Here we collect calculated values of the shear modulus, density, elastic constant C44 and lattice parameter a for 21 crystals with the cubic Laves structure. Every value comes from PET-OMAD-S calculations run in UPET 0.3.1.

| crystal | shear modulus (GPa) | density (g/cm³) | C44 (GPa) | a (Å) |
|---|---|---|---|---|
| LiPt2 | 81 | 13.32 | 104 | 7.343 |
| CsSb2 | 20 | 6.35 | 19 | 9.236 |
| Au2Bi | 25 | 16.03 | 29 | 7.935 |
| NaAu2 | 30 | 11.69 | 38 | 7.796 |
| LaPt2 | 56 | 14.94 | 67 | 7.777 |
| LuRh2 | 66 | 12.58 | 81 | 7.381 |
| HfW2 | 81 | 16.88 | 89 | 7.547 |
| MgZn2 | 35 | 5.40 | 43 | 7.251 |
| KSb2 | 17 | 5.07 | 20 | 9.045 |
| YRh2 | 68 | 9.51 | 82 | 7.438 |
| CaIr2 | 66 | 13.45 | 74 | 7.484 |
| MgPt2 | 75 | 13.59 | 99 | 7.400 |
| YNi2 | 53 | 7.76 | 62 | 7.068 |
| ScPt2 | 88 | 14.14 | 112 | 7.421 |
| NaSb2 | 12 | 5.05 | 17 | 8.882 |
| RbBi2 | 12 | 7.76 | 13 | 9.515 |
| ZrMo2 | 39 | 8.81 | 42 | 7.530 |
| RbSb2 | 17 | 5.75 | 18 | 9.128 |
| MgW2 | 85 | 12.27 | 99 | 7.515 |
| V2Mo | 67 | 7.95 | 63 | 6.915 |
| ZrW2 | 73 | 13.99 | 80 | 7.582 |

The shear modulus and the elastic constant C44 tend to rise together: a higher shear modulus mostly goes with a higher elastic constant C44. One case running against this is HfW2, whose shear modulus (81 GPa) exceeds that of MgPt2 (75 GPa) while its elastic constant C44 (89 GPa) is lower than that of MgPt2 (99 GPa). Of the crystals in the table, 4 contain antimony. Their shear modulus averages 16 GPa, against 59 GPa for the others.